Crystals that contain copper: mean nearest-neighbour distance, minimum optical phonon frequency and formation energy

The mean nearest-neighbour distance, minimum optical phonon frequency and formation energy given here for 12 crystals that contain copper are computed values. They come from SevenNet-l3i5+D3(BJ) calculations carried out with SevenNet 0.13.0. The column for mean atomic mass needs no calculation. The formula of each crystal determines it.

| crystal | mean nearest-neighbour distance (Å) | mean atomic mass (u) | min. optical phonon at Γ (cm⁻¹) | formation energy (eV/atom) |
|---|---|---|---|---|
| Cu5Cl4F (I4/mmm) | 2.2821 | 47.85 | −130.30 | −0.3431 |
| CuBiCl4 (C2/m) | 2.6255 | 69.05 | −83.88 | −0.8081 |
| CuSbCl2F2 (Pmn2_1) | 2.1481 | 49.03 | −60.61 | −1.2836 |
| GaCuBr4 (C2/m) | 2.5733 | 75.48 | −37.52 | −0.7372 |
| CuH12C4N20F2 (P4nc) | 1.2121 | 11.33 | −31.23 | −0.1880 |
| CuH12C4Br2N20 (P4nc) | 1.2425 | 14.45 | −25.65 | −0.0847 |
| AlInCu2O4 (P2/m) | 1.8957 | 41.61 | 21.21 | −1.5613 |
| CuAgI2 (P3m1) | 2.6431 | 106.30 | 22.13 | −0.3075 |
| ScInCu2O4 (P-3m1) | 1.9150 | 43.86 | 42.43 | −1.7572 |
| TlCu2BSe4 (I-4) | 2.2471 | 82.27 | 44.00 | −0.1158 |
| GaInCu2O4 (P-3m1) | 1.9086 | 46.95 | 44.61 | −1.2026 |
| CeCuSnH (P-3m1) | 2.1738 | 80.85 | 78.64 | −0.4788 |

Mean nearest-neighbour distance and minimum optical phonon frequency show no clear relation in this table. Of all crystals listed, CeCuSnH has the highest minimum optical phonon frequency (78.64 cm⁻¹). Cu5Cl4F has the lowest minimum optical phonon frequency (−130.30 cm⁻¹).

CuSbCl2F2 and CeCuSnH are almost equal in mean nearest-neighbour distance. They are far apart in minimum optical phonon frequency: −60.61 cm⁻¹ against 78.64 cm⁻¹. Their values of mean nearest-neighbour distance are 2.1481 Å and 2.1738 Å. 3 crystals in the table contain chlorine. Their mean minimum optical phonon frequency is −91.60 cm⁻¹. The remaining crystals average 17.62 cm⁻¹.

The phonon frequencies below follow the usual convention. Imaginary frequencies are written with a negative sign. Any such frequency indicates that the structure is unstable in this form. Some of these crystals exist only on paper. Calculations of this kind do not show whether all of them can be made.